For this part of the work we calculated the volume per atom and formation energy of 12 crystals of space group R-3m that contain silicon, using PBEsol as implemented in VASP 6.6.1, and the results are collected in the table below. Unlike the other columns, the mean atomic mass was not calculated but taken from the formula of each crystal.

```
crystal     volume per atom (Å³)  mean atomic mass (u)  formation energy (eV/atom)
SiC5N8                     6.736                    14                      0.8118
Si5GeN8                    8.609                    23                     -0.9653
Si2Ge3SnN8                10.018                    36                     -0.3044
Co4NiSi10                 12.558                    38                     -0.5750
Ru2SiGe                   12.924                    76                     -0.4949
ScAl2SiNO                 13.377                    26                     -1.3776
CoNiSi2Ge2                13.715                    53                     -0.3738
V2CoRuSi2                 14.245                    53                     -0.1418
NiPdSi4                   14.486                    46                     -0.3454
CoIrSi2Ge2                14.827                    75                     -0.3473
TaVSi2                    15.327                    72                     -0.0624
TiSi3O8                   18.766                    22                     -2.8963
```

The formation energy ranges from -2.8963 eV/atom for TiSi3O8 up to 0.8118 eV/atom for SiC5N8. Knowing the formation energy of a crystal in this table tells us little about its mean atomic mass.